# Iron-doped crystals that contain oxygen: calculated maximum atomic spin moment and substitution energy

The entries of the following table give the maximum atomic spin moment and substitution energy of 6 iron-doped crystals that contain oxygen, as computed with PBE in GPAW 26.7.0.

| crystal | crystal structure | defect | max. spin moment of an atom (μB) | substitution energy (eV) |
|---|---|---|---|---|
| Mn2CrO6 | – | Fe-doped, sheet, cell of 36 atoms | 2.8 | 2.1 |
| Si3GeO8 | Immm | Fe-doped, cell of 36 atoms | 1.6 | 4.4 |
| MnSiO4 | Cmmm | Fe-doped, cell of 36 atoms | 2.6 | 1.6 |
| BaTiO3 | Amm2 | Fe-doped, +0.5% biaxial strain in the (001) plane, cell of 30 atoms | 3.1 | 6.3 |
| Ba2SrTi3O9 | P3m1 | Fe-doped, cell of 30 atoms | 3.2 | 6.5 |
| MnO2 | P4_2nm | Fe-doped, cell of 36 atoms | 2.5 | 1.5 |

The two ends of the range in maximum atomic spin moment are marked by Fe-doped Ba2SrTi3O9, with 3.2 μB, and by Fe-doped Si3GeO8, with 1.6 μB. On the whole, the maximum atomic spin moment follows the substitution energy, with crystals of higher substitution energy mostly showing a larger maximum atomic spin moment. Comparing Fe-doped Si3GeO8 with Fe-doped MnSiO4 shows a departure from the tendency: Fe-doped Si3GeO8 has the higher substitution energy (4.4 eV versus 1.6 eV) but the smaller maximum atomic spin moment (1.6 μB versus 2.6 μB).

Here the defects carry no charge, and each energy refers to exchange of atoms with the pure elements.